Gathered in the table are 11 films with (100) faces, together with their band gap and ionisation energy as calculated with SIESTA 5.4.2 using PBEsol+D3(BJ).

```
crystal           crystal structure                    film  band gap (eV)  ionisation energy (eV)
ZnO(100)                   P4_2/mnm                   8.3 Å            1.4                    5.75
ZnHgF4(100)                    Cmmm                  14.0 Å            1.8                    7.85
La3Ga3S2O7(100)                   –   8 Å, S at the surface            1.6                    6.35
ZnCdO2(100)                  Pmn2_1                   8.5 Å            0.8                    5.62
Cd2TeSe(100)                 Pmn2_1                   4.4 Å            2.4                    5.79
Zn3SeS2(100)                   Imm2                   9.6 Å            2.5                    6.02
In2PBr(100)                  Pmn2_1                   4.1 Å            1.2                    5.19
La3Ga3Se2O7(100)                  –  8 Å, Se at the surface            0.9                    5.82
Si3GeO8(100)                   Cmmm                   9.1 Å            2.7                    7.72
AlIn2Sb3(100)                 I-4m2                   9.2 Å            0.7                    4.51
LaGaO3(100)                       –   8 Å, O at the surface            2.5                    6.14
```

The data suggest that the band gap is generally larger in crystals whose ionisation energy is higher. One departure from the trend concerns ZnHgF4(100) and Zn3SeS2(100). Although the ionisation energy of ZnHgF4(100) is higher, at 7.85 eV compared with 6.02 eV, its band gap is smaller, 1.8 eV against 2.5 eV. A further exception is found in La3Ga3S2O7(100) and Cd2TeSe(100): La3Ga3S2O7(100) has the higher ionisation energy (6.35 eV against 5.79 eV), yet its band gap of 1.6 eV is smaller than the 2.4 eV of Cd2TeSe(100).